The table lists volume per atom, density of states near the Fermi level and Fermi velocity for 9 crystals of space group I4mm. All values were calculated with PBEsol in VASP 6.6.1.

| crystal | volume per atom (Å³) | DOS within 0.2 eV of the Fermi level (states/eV per atom) | mean Fermi velocity (×10⁵ m/s) |
|---|---|---|---|
| InAuSi | 19.068 | 0.43 | 10.141 |
| InNiCu | 13.864 | 0.48 | 6.963 |
| AlFeMo | 12.855 | 0.73 | 2.927 |
| TiAlIr | 14.684 | 0.85 | 2.373 |
| TiAlCo | 13.251 | 0.94 | 2.336 |
| AlCuRu | 12.848 | 0.98 | 2.947 |
| CoRhRu | 12.349 | 1.31 | 3.691 |
| NiIrRu | 12.720 | 1.32 | 3.606 |
| NiRhRu | 12.500 | 1.35 | 3.455 |

Most pairs of crystals follow one pattern. The one with the higher density of states near the Fermi level has the smaller volume per atom. This does not hold for TiAlIr and InNiCu. TiAlIr has the higher density of states near the Fermi level of the two, 0.85 states/eV per atom against 0.48 states/eV per atom. Its volume per atom of 14.684 Å³ is larger than the 13.864 Å³ of InNiCu. At 19.068 Å³, the volume per atom of InAuSi is the largest here. The volume per atom of CoRhRu, 12.349 Å³, is the smallest.